For 13 crystals of space group P4/mmm, the formation energy and mean nearest-neighbour distance were calculated with LDA using Quantum ESPRESSO. The values are given below.

```
crystal,formation energy (eV/atom),mean nearest-neighbour distance (Å)
RbLiPb2Cl6,-1.38,2.972
Mg2PbPBr3,-1.00,2.803
Y6GaPbB2,-0.35,2.642
FePd,0.00,2.616
Y6GaPbC2,-0.61,2.586
AlCo2W,-0.35,2.451
Co2NiSi3,-0.49,2.366
ScInN2,-1.11,2.253
SrGaSO2,-1.68,2.214
KLaHf2O6,-3.66,2.184
Sr2TiNbO6,-3.43,2.103
La2ScFeO6,-3.24,2.059
LiGaO2,-2.16,1.885
```

The smallest mean nearest-neighbour distance is obtained for LiGaO2 (1.885 Å) and the largest mean nearest-neighbour distance for RbLiPb2Cl6 (2.972 Å). Formation energy and mean nearest-neighbour distance follow each other loosely: the crystals with a higher formation energy are mostly those with a larger mean nearest-neighbour distance. A counterexample is given by AlCo2W and RbLiPb2Cl6. Although AlCo2W has the higher formation energy (-0.35 eV/atom against -1.38 eV/atom), a smaller mean nearest-neighbour distance is obtained for it (2.451 Å against 2.972 Å).